**Formation energy, maximum zone-centre phonon frequency without LO shift and mean nearest-neighbour distance across crystals of space group R3**

Calculations with MACE-MPA-0 in MACE 0.3.16 supplied the formation energy, maximum zone-centre phonon frequency without LO shift and mean nearest-neighbour distance for the 12 crystals of space group R3 listed here.

```
crystal     formation energy (eV/atom)  max. phonon at Γ, no LO shift (cm⁻¹)  mean nearest-neighbour distance (Å)
BaSrScSbO6                     −2.8325                                   727                                2.169
LiPb2BiO6                      −1.2439                                   567                                2.199
Co4SiGe3                       −0.2938                                   371                                2.352
ScAl3O6                        −3.2505                                   704                                1.898
La2ScInO6                      −3.1569                                   601                                2.176
NaLiTaNbO6                     −2.7168                                   896                                1.980
ScGa5N6                        −0.6944                                   636                                1.967
GaIn6As7                       −0.2551                                   226                                2.618
MgHfAl2O6                      −3.2034                                   691                                1.918
Sc3InO6                        −3.1767                                   607                                2.088
CsLiBi2O6                      −1.1570                                   557                                2.205
Sc3AlO6                        −3.5079                                   642                                1.990
```

Crystals with a larger mean nearest-neighbour distance tend, on the whole, to have a higher formation energy as well. The trend fails for La2ScInO6 against ScGa5N6: La2ScInO6 leads in mean nearest-neighbour distance (2.176 Å against 1.967 Å), but its formation energy is lower (−3.1569 eV/atom against −0.6944 eV/atom).